**Computed effective electron mass and band gap in a set of crystals of two elements**

Listed here are 7 crystals of two elements together with their effective electron mass and band gap. The values were computed with mTASK in VASP 6.6.1. Structural relaxation had been carried out earlier with HSE06, not with the method of these calculations. Mean atomic masses follow from the formulas alone and are not part of the computed results.

\begin{tabular}{lrrrr}
\hline
crystal & structure & electron mass (mₑ) & band gap (eV) & mean atomic mass (u) \\
\hline
CdTe & wurtzite & 0.13 & 2.073 & 120.00 \\
CdS & zinc blende & 0.22 & 2.909 & 72.23 \\
ZnS & wurtzite & 0.24 & 4.143 & 48.72 \\
GaN & zinc blende & 0.17 & 2.636 & 41.87 \\
MgS & wurtzite & 0.33 & 6.846 & 28.18 \\
SiO2 & P6\_3/mmc & 0.58 & 9.087 & 20.03 \\
Mg2C3 & Pnnm & 0.47 & 2.770 & 16.93 \\
\hline
\end{tabular}

The effective electron mass ranges from 0.13 mₑ for CdTe to 0.58 mₑ for SiO2. As a tendency, the crystals whose mean atomic mass is higher show a smaller effective electron mass. Compared with GaN, CdS has a higher mean atomic mass, 72.23 u against 41.87 u. Its effective electron mass, however, is larger: 0.22 mₑ against 0.17 mₑ.